## Table of formation energy and Debye temperature for crystals that contain hafnium

Below you'll find 12 crystals that contain hafnium with their formation energy and Debye temperature. These are calculated values. The method was SevenNet-l3i5, run in SevenNet 0.13.0.

```
crystal,structure,formation energy (eV/atom),elastic Debye temperature (K)
Hf6CoNi3Si6,Cm,-0.8877,343.3
La2Hf2O7,Cmc2_1,-3.5384,366.4
HfFeNiSi2,Cccm,-0.7330,372.0
Zr2Hf2CN2,R3m,-1.2770,413.2
Hf4Ti4C5,C2/m,-0.7705,414.3
Hf3Si3N8,R3,-1.2013,446.8
Sr2HfTiO6,Amm2,-3.2474,485.9
HfTiNb2O8,Cmm2,-2.8118,503.0
HfGeO4,I4_1/amd,-2.5970,504.3
Mg4HfSnO8,P2/m,-2.6056,531.0
HfTaNbC3,I4mm,-0.7423,549.5
ZrHfCN,P4/mmm,-1.4159,553.0
```

I see no clear relation between formation energy and Debye temperature in this table. 5 crystals in the table contain oxygen. Their mean formation energy is -2.9600 eV/atom, against -1.0040 eV/atom for the others.